**Fermi velocity and density of states near the Fermi level for elemental crystals**

Below are Fermi velocity and density of states near the Fermi level of 8 elemental crystals. All values were calculated with LDA in FLEUR MaX-R8.1. The crystal structures were relaxed beforehand with PBE.

\begin{tabular}{lrrr}
\hline
crystal & structure & mean Fermi velocity (×10⁵ m/s) & DOS within 0.2 eV of the Fermi level (states/eV per atom) \\
\hline
Ti & fcc & 3.415 & 1.75 \\
Ca & fcc & 3.465 & 1.29 \\
Fe & fcc & 3.501 & 1.78 \\
Nb & hcp & 4.719 & 1.41 \\
Sn & I4\_1/amd & 12.277 & 0.51 \\
In & Pm-3m & 12.743 & 0.58 \\
Au & fcc & 13.033 & 0.30 \\
S & Pm-3m & 14.717 & 0.47 \\
\hline
\end{tabular}

Crystals with a higher Fermi velocity mostly have a lower density of states near the Fermi level. An exception: Fe has a higher Fermi velocity than Ti (3.501 ×10⁵ m/s against 3.415 ×10⁵ m/s), while its density of states near the Fermi level is higher (1.78 states/eV per atom against 1.75 states/eV per atom). S has the highest Fermi velocity in the table, 14.717 ×10⁵ m/s, and Ti the lowest, 3.415 ×10⁵ m/s.